The table lists 17 crystals of space group Amm2 that contain platinum. For each one it gives the bulk modulus and volume per atom. All values were calculated with PET-OMAD-S in UPET.

```
crystal      bulk modulus (GPa)  volume per atom (Å³)
SrHfPt2                    60.8                 21.47
BaHfPt2                    67.3                 25.08
Sr2Mg5Pt5                  77.2                 19.91
La2Hg3Pt3                  84.2                 22.07
LaHfPt2                   101.2                 21.25
Sc2Zn2CdPt                106.5                 17.27
CaHfPt2                   110.2                 19.51
Lu3In2Pt3Sn               110.8                 20.33
Sr2Zn5Pt5                 113.6                 17.85
Lu3InPt3Sn2               113.8                 20.36
Zn3Pt3SiSn                140.2                 15.22
Zn3AlPt3Sn                142.1                 15.22
Pd5PtGe3                  171.3                 14.84
Cu3AgPt2                  174.0                 13.52
Pd2Pt4Ge3                 190.9                 14.95
PdPtSi                    209.6                 14.07
AgAu2Pt3                  213.0                 15.88
```

Of all crystals in the table, AgAu2Pt3 has the highest bulk modulus (213.0 GPa). SrHfPt2 has the lowest bulk modulus (60.8 GPa). Compare the bulk modulus and volume per atom columns. Mostly, where the bulk modulus is higher, the volume per atom is smaller. Not all crystals follow it. Lu3InPt3Sn2 has a higher bulk modulus than Sc2Zn2CdPt, 113.8 GPa versus 106.5 GPa. Its volume per atom, however, is larger: 20.36 Å³ versus 17.27 Å³. Likewise, AgAu2Pt3 does not follow the trend when set against Pd5PtGe3. Its bulk modulus is higher (213.0 GPa versus 171.3 GPa). But its volume per atom is larger (15.88 Å³ versus 14.84 Å³). Going down a group gives this series: CaHfPt2 110.2 GPa, SrHfPt2 60.8 GPa, BaHfPt2 67.3 GPa. The bulk modulus shows no steady rise or fall. Take the 3 crystals that contain palladium. On average, their bulk modulus is 190.6 GPa. The other crystals average 115.3 GPa.